Crystals of space group I4mm: maximum atomic spin moment, formation energy and density

Here we collect 17 crystals of space group I4mm. For each one the table gives the maximum atomic spin moment, formation energy and density, calculated with PBEsol using VASP.

| crystal | max. spin moment of an atom (μB) | formation energy (eV/atom) | density (g/cm³) |
|---|---|---|---|
| RbKMnF4 | 4.54 | -2.5852 | 3.583 |
| Ca3MnReSe7 | 3.50 | -0.8192 | 5.287 |
| LiTlNiF4 | 1.68 | -1.9165 | 5.409 |
| Ti2CrC2N | 1.30 | -0.8991 | 5.596 |
| TiAlRu | 0.39 | -0.5880 | 6.741 |
| CaVPbO4 | 0.80 | -2.2873 | 6.853 |
| LaNdCrO4 | 3.34 | -2.8818 | 6.858 |
| Al4CoNiPd2 | 0.43 | -0.7152 | 7.055 |
| AlCoRu | 1.37 | -0.2621 | 8.376 |
| MnFeCo | 2.19 | 0.0816 | 8.607 |
| Hf2Ti2VN5 | 0.26 | -1.7749 | 9.424 |
| EuPtGe3 | 6.51 | -0.7241 | 9.571 |
| HfCrRuN3 | 2.56 | -0.6817 | 10.396 |
| Fe2Co2Ni3Pt | 2.60 | -0.0366 | 11.072 |
| Co3IrRu | 1.67 | 0.0871 | 13.248 |
| FeCoPt | 2.72 | -0.0512 | 13.811 |
| Fe2Co2NiPt3 | 2.71 | -0.0558 | 14.447 |

If you compare pairs of crystals, the one with the higher density mostly also has the higher formation energy. An example that breaks the pattern: Hf2Ti2VN5 (density 9.424 g/cm³, formation energy -1.7749 eV/atom) and TiAlRu (density 6.741 g/cm³, formation energy -0.5880 eV/atom). Although the density of Hf2Ti2VN5 is higher, its formation energy is lower.